### Values of net spin moment per atom, formation energy and density for crystals that contain manganese

Calculations with PBEsol, performed in GPAW 26.7.0, provide the net spin moment per atom, formation energy and density of the 9 crystals that contain manganese shown below.

| crystal | net moment per atom (μB) | formation energy (eV/atom) | density (g/cm³) |
|---|---|---|---|
| Na4MnSiF12 (R-3m) | 0.167 | -2.78 | 3.1 |
| Mn3NiF8 (P-42m) | 0.250 | -1.95 | 4.5 |
| NaLiMn4S8 (F-43m) | 0.715 | -0.70 | 3.4 |
| ZrMnSi2 (Pmn2_1) | 0.246 | -0.64 | 5.9 |
| MnMoAsP (P3m1) | 0.432 | -0.44 | 7.6 |
| Mn3FeIr12 (Im-3m) | 0.498 | -0.11 | 19.6 |
| Mn2CdSi (P4/mmm) | 1.115 | -0.03 | 7.8 |
| ZrMn2Ru4Mo (R-3m) | 0.995 | -0.03 | 10.1 |
| Mn2CuSn (Ama2) | 1.086 | 0.12 | 8.9 |

A higher formation energy tends to go with a higher density, although the relation is not strict. The tendency does not hold for Mn2CuSn and Mn3FeIr12: Mn2CuSn has the higher formation energy of the two, 0.12 eV/atom against -0.11 eV/atom, but its density, 8.9 g/cm³, is lower than that of Mn3FeIr12, 19.6 g/cm³.